## Films that contain copper and their calculated electron affinity and band gap

Calculations with CP2K at the PBEsol level supply the electron affinity and band gap of the 7 films that contain copper assembled in the table. Before these calculations, all structures were relaxed using r2SCAN.

| crystal | crystal structure | film | electron affinity (eV) | band gap (eV) |
|---|---|---|---|---|
| LaCuSeO(100) | P4/nmm | 8.0 Å | 2.167 | 1.4 |
| CuSi2N3(110) | Cmc2_1 | 9.5 Å | 2.577 | 2.0 |
| BaCuO2(001) | Cmcm | 4.0 Å | 3.304 | 0.5 |
| SrCaCu2P2(11-20) | P-3m1 | 6.0 Å | 3.559 | 0.4 |
| CuAgS(010) | Pnma | 7.9 Å | 3.942 | 1.6 |
| CaCu2O3(100) | Pmmn | 4.1 Å | 4.520 | 0.3 |
| AlInCu2O4(10-10) | P-3m1 | 10.6 Å | 4.682 | 0.2 |

The band gap spans the range from 0.2 eV for AlInCu2O4(10-10) to 2.0 eV for CuSi2N3(110). On the whole, the electron affinity and the band gap move in opposite directions: where the electron affinity is larger, the band gap is usually smaller. One departure from the trend concerns CuAgS(010) and BaCuO2(001). Although the electron affinity of CuAgS(010) is larger, at 3.942 eV compared with 3.304 eV, its band gap is larger, 1.6 eV against 0.5 eV.